We calculated the mean nearest-neighbour distance, longitudinal speed of sound and density of 14 crystals of space group P3m1 with PET-MAD-S 1.6+D3(BJ), using UPET 0.3.1, and collect the results in the table below.

\begin{tabular}{lrrr}
\hline
crystal & mean nearest-neighbour distance (Å) & longitudinal speed of sound (km/s) & density (g/cm³) \\
\hline
Al2BAsP2 & 2.2155 & 7.406 & 3.08 \\
AlGaInP3 & 2.3818 & 5.823 & 3.87 \\
CdHgSeS & 2.5698 & 3.350 & 6.51 \\
Ga3InSb4 & 2.6625 & 3.874 & 5.63 \\
ScGaInN3 & 2.1958 & 7.344 & 6.88 \\
Cd4Hg2TeS5 & 2.5541 & 3.541 & 5.93 \\
GaAlP2 & 2.3537 & 6.754 & 3.27 \\
AlGa2P3 & 2.3512 & 6.416 & 3.58 \\
GaAlN2 & 1.9040 & 8.616 & 4.79 \\
In3SbAsP & 2.6154 & 3.996 & 5.45 \\
Mg2TeS & 2.5270 & 4.697 & 3.17 \\
In2CS & 2.2679 & 4.633 & 5.51 \\
Al6As5P & 2.4248 & 6.024 & 3.54 \\
GaAlAs2 & 2.4442 & 5.215 & 4.54 \\
\hline
\end{tabular}

The longitudinal speed of sound ranges from 3.350 km/s for CdHgSeS to 8.616 km/s for GaAlN2. For the majority of entries, a crystal whose longitudinal speed of sound is higher than that of another has a smaller mean nearest-neighbour distance. Comparing Al6As5P and In2CS shows a deviation from this behaviour, since Al6As5P combines a higher longitudinal speed of sound (6.024 km/s against 4.633 km/s) with a mean nearest-neighbour distance that is larger (2.4248 Å against 2.2679 Å). Another deviation is found when Ga3InSb4 is compared with CdHgSeS. The higher longitudinal speed of sound belongs to Ga3InSb4 (3.874 km/s, compared with 3.350 km/s for CdHgSeS), but the mean nearest-neighbour distance of Ga3InSb4, 2.6625 Å, is larger than that of CdHgSeS, 2.5698 Å. A mean longitudinal speed of sound of 6.608 km/s is found for the 7 crystals that contain aluminium, and one of 4.491 km/s for all others. Each step down the group in the series GaAlN2 8.616 km/s, GaAlP2 6.754 km/s, GaAlAs2 5.215 km/s is accompanied by a decrease in the longitudinal speed of sound.